## Table of net spin moment per atom and formation energy for a set of crystals of space group Fmm2

Using VASP with PBE, we computed the net spin moment per atom and formation energy for a set of 19 crystals of space group Fmm2, listed in the table that follows. Mean atomic masses are included for reference. They come from the formulas, not from the calculations.

| crystal | net moment per atom (μB) | formation energy (eV/atom) | mean atomic mass (u) |
|---|---|---|---|
| Tl2Fe2As | 0.000 | 0.371 | 119 |
| Ni2OsSn7 | 0.000 | -0.028 | 114 |
| FeNi2Sn7 | 0.105 | -0.022 | 100 |
| NiPdRu | 0.255 | 0.300 | 89 |
| Nb8Cr2Si3Sn3 | 0.000 | -0.270 | 80 |
| LuZn8Fe4 | 0.000 | -0.081 | 71 |
| LaFeNi8Ge4 | 0.159 | -0.378 | 68 |
| Ti4Fe4Ge5Sn2 | 0.205 | -0.293 | 68 |
| Zr2Ti2Fe4Ge7 | 0.151 | -0.493 | 67 |
| Zn10Fe2Co | 0.439 | -0.033 | 63 |
| LaGa3Fe10C | 1.236 | -0.167 | 61 |
| MnFe4Co2 | 1.996 | 0.022 | 57 |
| Ba2Mn5C4 | 0.000 | 0.182 | 54 |
| V10Si3Ge3 | 0.000 | -0.459 | 51 |
| V4Co2Ni2Si3Ge | 0.135 | -0.402 | 50 |
| Y6V6P17 | 0.000 | -0.611 | 47 |
| Mn4CoGeC2 | 0.123 | 0.115 | 47 |
| FeCoNi2B2 | 0.536 | -0.248 | 42 |
| Li8MnAg4 | 0.000 | -0.087 | 42 |

For the 5 entries that contain cobalt, the mean net spin moment per atom comes to 0.646 μB, while the remaining crystals average 0.151 μB. We see no clear connection between the mean atomic mass and the net spin moment per atom across these crystals.

These results don't show which of the crystals can be made in practice, and a few of them exist only on paper.